Calculations with PET-OMAD-S+D3(BJ) in UPET 0.3.1 supply the shear modulus and mean nearest-neighbour distance of the 8 crystals that contain indium shown below.

| crystal | structure | shear modulus (GPa) | mean nearest-neighbour distance (Å) |
|---|---|---|---|
| AlIn4As5 | R3m | 26 | 2.5530 |
| Al2In4B2Sb3As5 | Pm | 29 | 2.3488 |
| InP | wurtzite | 30 | 2.5196 |
| Ga4In4As3P5 | Amm2 | 33 | 2.4127 |
| AlGa7In4As6P6 | P1 | 34 | 2.4089 |
| Y3Sc2InN6 | P-3m1 | 119 | 2.3099 |
| YSc2InN4 | C2/m | 121 | 2.2514 |
| Sc2AlInN4 | Cm | 136 | 2.1367 |

The values of mean nearest-neighbour distance lie between 2.1367 Å, found for Sc2AlInN4, and 2.5530 Å, found for AlIn4As5. In general, a higher shear modulus is accompanied by a smaller mean nearest-neighbour distance, though the relation is not strict. Compare Ga4In4As3P5 and Al2In4B2Sb3As5: the shear modulus is higher for Ga4In4As3P5 (33 GPa against 29 GPa), whereas the mean nearest-neighbour distance of Ga4In4As3P5 is larger (2.4127 Å against 2.3488 Å). This does not follow the tendency.